## Net spin moments per atom in crystals that contain tungsten, calculated values

r2SCAN calculations in VASP supply the net spin moments per atom for the 9 crystals that contain tungsten of this table. Relaxation of the crystal structures was done first, with PBE. Unlike the other columns, the mean atomic mass follows directly from the formula.

| crystal | structure | net moment per atom (μB) | mean atomic mass (u) |
|---|---|---|---|
| CoNi3W8 | Pm-3m | 0.241 | 142 |
| MnW | Cmmm | 1.033 | 119 |
| CrFe8W3 | P3m1 | 1.737 | 88 |
| TiCo4W | F-43m | 1.103 | 78 |
| TiWCN | P3m1 | 0.240 | 64 |
| FeW3B8 | P3m1 | 0.134 | 58 |
| VWO4 | Pc | 0.167 | 50 |
| Li2CuW2O8 | P-1 | 0.077 | 44 |
| Ti3WO8 | Cmmm | 0.163 | 38 |

CrFe8W3 has the largest net spin moment per atom in the table (1.737 μB). The smallest belongs to Li2CuW2O8 (0.077 μB). As a rule, the mean atomic mass is higher where the net spin moment per atom is larger, with some exceptions. CrFe8W3 runs against this: its net spin moment per atom is larger than that of CoNi3W8 (1.737 μB against 0.241 μB), yet its mean atomic mass is lower (88 u against 142 u). For CoNi3W8 and TiWCN, the net spin moment per atom is close, at 0.241 μB and 0.240 μB. The mean atomic mass, at 142 u and 64 u, is not. For the 3 crystals that contain oxygen, the mean net spin moment per atom comes to 0.136 μB. For the others it comes to 0.748 μB.